Using LAK in VASP 6.6.1, the minimum direct gaps were calculated for 12 crystals of space group F-43m, and these values make up the table below. For the structures, I used geometries that had been relaxed earlier with r2SCAN. It should be said that the mean atomic mass does not come from the calculations but simply from the formula of each crystal.

| crystal | mean atomic mass (u) | minimum direct gap (eV) |
|---|---|---|
| AlGa6InSb8 | 96 | 0.583 |
| CsRbTl2Cl6 | 84 | 1.931 |
| CsRbIn2Cl6 | 66 | 2.459 |
| LaHfAlPbO6 | 65 | 4.057 |
| NaLaHfPbO6 | 64 | 3.554 |
| LaAlSnPbO6 | 59 | 4.245 |
| LaZrAlPbO6 | 56 | 3.990 |
| NaLaHfSnO6 | 56 | 3.865 |
| NaLaZrHfO6 | 53 | 3.491 |
| LaTiAlPbO6 | 52 | 3.308 |
| CsRbAl2Cl6 | 49 | 2.959 |
| NaLaHfTiO6 | 48 | 3.123 |

Of all the crystals in the table, LaAlSnPbO6 has the largest minimum direct gap at 4.245 eV, while AlGa6InSb8 has the smallest minimum direct gap at 0.583 eV. The mean atomic mass does not follow the minimum direct gap in any obvious pattern across this set of crystals.

The 8 crystals that contain lanthanum have a mean minimum direct gap of 3.704 eV, compared with 1.983 eV for the rest. The series LaTiAlPbO6 3.308 eV, LaZrAlPbO6 3.990 eV, LaHfAlPbO6 4.057 eV shows a steady rise in minimum direct gap as one element is replaced by the next one down its group.